Calculated minimum direct gap and density of crystals that contain gallium

In the table, 16 crystals that contain gallium are listed together with their minimum direct gap and density, obtained from AM05 calculations performed in VASP 6.6.1.

| crystal | minimum direct gap (eV) | density (g/cm³) |
|---|---|---|
| GaAlN2 (P-4m2) | 2.9 | 4.748 |
| Ga2CdS4 (I-4) | 2.3 | 3.979 |
| AlGa4N5 (I-4m2) | 2.2 | 5.589 |
| AlGaCu2O4 (P-3m1) | 2.1 | 5.718 |
| GaP (zinc blende) | 1.9 | 4.154 |
| GaN (zinc blende) | 1.8 | 6.125 |
| ScGaCu2O4 (P-3m1) | 1.6 | 5.364 |
| Zn2GaCuS4 (I-42m) | 1.4 | 4.312 |
| Ga3AsP2 (P3m1) | 1.2 | 4.566 |
| NbGaPb2O6 (P4/mmm) | 1.2 | 8.905 |
| AlGaInP3 (P3m1) | 1.1 | 3.831 |
| Ga2AsP (P-4m2) | 1.1 | 4.755 |
| GaAlAs2 (Cm) | 1.0 | 4.474 |
| Ga3In2P5 (R3m) | 0.8 | 4.432 |
| Al2Ga2InAs5 (Imm2) | 0.7 | 4.741 |
| Ga3BP2N2 (P-4m2) | 0.3 | 4.829 |

Of the crystals listed, NbGaPb2O6 has the highest density, 8.905 g/cm³, and AlGaInP3 has the lowest density, 3.831 g/cm³. No tendency linking the density to the minimum direct gap could be identified from these data.